### Calculated minimum direct gap, energy above the bulk and mean nearest-neighbour distance for sheets that contain selenium

9 sheets that contain selenium with their minimum direct gap, energy above the bulk and mean nearest-neighbour distance, calculated with PBE+D3(BJ) in GPAW.

```
crystal                form  minimum direct gap (eV)  energy above the bulk (J/m²)  mean nearest-neighbour distance (Å)
AuAsP2Se7          2 layers                    0.255                           0.4                                2.251
GeSnSe4            3 layers                    0.312                           0.4                                2.615
ZrPtTe2Se2     single layer                    0.560                           0.6                                2.618
ZrTiSeS5       single layer                    0.635                           0.4                                2.343
Sc3BiTe5Se     single layer                    0.651                           0.5                                2.815
ZnPbTeSe           4 layers                    0.818                           0.3                                2.692
Sc2BiSbTe2Se4  single layer                    1.404                           0.5                                2.800
Al2TeSe            4 layers                    1.416                           0.3                                2.549
WMoSe3S        single layer                    1.523                           0.6                                2.470
```

Between minimum direct gap and mean nearest-neighbour distance there is no clear trend in these data. Sc3BiTe5Se has the largest mean nearest-neighbour distance (2.815 Å), and AuAsP2Se7 has the smallest mean nearest-neighbour distance (2.251 Å).